# Table of net spin moments per atom for crystals that contain oxygen

Calculations with PBE in GPAW 26.7.0 give the net spin moments per atom of the 12 crystals that contain oxygen shown in the table. The crystal structures were relaxed beforehand with PBEsol. The mean atomic mass follows from the formula alone and is not computed.

| crystal | mean atomic mass (u) | net moment per atom (μB) |
|---|---|---|
| Ba2CuWO6 (I4/mmm) | 61.80 | 0.10 |
| Ce2SbO2 (I4/mmm) | 86.80 | 0.19 |
| RuBiO3 (cubic perovskite) | 71.61 | 0.19 |
| Ba2ZrRuO6 (Fm-3m) | 56.29 | 0.20 |
| Ba2NiMoO6 (Fm-3m) | 52.53 | 0.20 |
| Ba2YRuO6 (Fm-3m) | 56.06 | 0.30 |
| NbVO4 (Pc) | 34.64 | 0.33 |
| TaFeSn2O6 (Fm-3m) | 57.02 | 0.50 |
| Li4NbCo3O8 (R-3m) | 26.59 | 0.62 |
| Li2MnO2F (Cc) | 19.97 | 0.67 |
| BaFeO3 (cubic perovskite) | 48.23 | 0.70 |
| MnO2 (Pnma) | 28.98 | 1.00 |

The net spin moment per atom is largest for MnO2 and smallest for Ba2CuWO6, at 1.00 μB and 0.10 μB respectively. A higher mean atomic mass mostly goes with a smaller net spin moment per atom in this table. Compare TaFeSn2O6 and Ba2NiMoO6: the mean atomic mass is 57.02 u for TaFeSn2O6 and 52.53 u for Ba2NiMoO6, so TaFeSn2O6 has the higher mean atomic mass. Its net spin moment per atom, however, is larger: 0.50 μB against 0.20 μB.